## Distance to the site's neighbours and gap between filled and empty levels for a set of point defects in crystals that contain oxygen

We calculated the distance to the site's neighbours and gap between filled and empty levels of 12 point defects in crystals that contain oxygen with r2SCAN. The runs were done in the unnamed code. The table shows the results.

\begin{tabular}{lrrrr}
\hline
crystal & crystal structure & defect & mean distance to neighbours (Å) & gap between filled and empty levels (eV) \\
\hline
ZrO2 & P2\_1/c & 12.5\% Lu & 2.2422 & 0.000 \\
AlGaIn2O6 & P-6m2 & Pb-doped, cell of 30 atoms & 2.3285 & 0.000 \\
Tl2O & – & F-doped, sheet, cell of 36 atoms & 2.6652 & 0.000 \\
Mg2ZnCdO4 & Amm2 & Bi-doped, cell of 32 atoms & 2.2352 & 0.000 \\
La3SO3 & R-3 & Sb-doped, cell of 28 atoms & 3.1742 & 0.111 \\
MoO3 & P2\_1/c & Ir-doped, cell of 32 atoms & 1.8669 & 0.203 \\
SiO2 & P4\_12\_12 & 6.25\% Au & 1.9258 & 0.463 \\
Cu2O & Pn-3m & Ga-doped, cell of 24 atoms & 2.1890 & 0.687 \\
LuVO4 & I4\_1/amd & 12.5\% P & 2.1843 & 0.696 \\
LaVO4 & P2\_1/c & Hf-doped, cell of 24 atoms & 1.9770 & 0.848 \\
In2O3 & R-3c & Fe-doped, cell of 40 atoms & 2.0874 & 1.362 \\
Sr2ZnMoO6 & I4/m & W-doped, cell of 40 atoms & 1.9170 & 2.607 \\
\hline
\end{tabular}

The gap between filled and empty levels and the distance to the site's neighbours tend to move in opposite directions. A larger gap between filled and empty levels mostly goes with a smaller distance to the site's neighbours. The tendency does not hold for Fe-doped In2O3 and Ir-doped MoO3. The gap between filled and empty levels of Fe-doped In2O3 is larger (1.362 eV, against 0.203 eV for Ir-doped MoO3). Its distance to the site's neighbours is larger (2.0874 Å, against 1.8669 Å). Compare also Sb-doped La3SO3 with ZrO2 with 12.5% Lu. Sb-doped La3SO3 has the larger gap between filled and empty levels of the two (0.111 eV and 0.000 eV). Even so, the distance to the site's neighbours of Sb-doped La3SO3 is larger: 3.1742 Å, against 2.2422 Å for ZrO2 with 12.5% Lu.